## Calculated density and mean nearest-neighbour distance of crystals that contain tellurium

Below are 11 crystals that contain tellurium. The density and mean nearest-neighbour distance shown for them are WC results from SIESTA 5.4.2. Keep in mind that the mean atomic mass is not computed. It is fixed by the formula.

\begin{tabular}{lrrrr}
\hline
crystal & structure & mean atomic mass (u) & density (g/cm³) & mean nearest-neighbour distance (Å) \\
\hline
K2Li2TeS & Imma & 42 & 2.713 & 2.840 \\
KLiTe & P4/nmm & 58 & 3.264 & 3.073 \\
LiAlTe2 & P3m1 & 72 & 4.505 & 2.772 \\
Zn6Te3Se2S & P31m & 80 & 5.443 & 2.436 \\
CuTe & P6\_3/mmc & 96 & 6.398 & 2.534 \\
MgCdTe2 & P3m1 & 98 & 4.755 & 2.809 \\
CdSn2Te3 & P-3m1 & 122 & 6.739 & 3.088 \\
SnTe & R3m & 123 & 6.463 & 3.125 \\
MgHg3Te4 & P-43m & 142 & 6.809 & 2.817 \\
Hg2TeSe & P3m1 & 152 & 7.837 & 2.716 \\
Hg3Te2Se & C222\_1 & 156 & 7.719 & 2.741 \\
\hline
\end{tabular}

Put the density next to the mean nearest-neighbour distance. No clear pattern shows up in this set. Compare CuTe and SnTe. Their density is nearly the same, 6.398 g/cm³ and 6.463 g/cm³. Their mean nearest-neighbour distance is clearly different, 2.534 Å and 3.125 Å.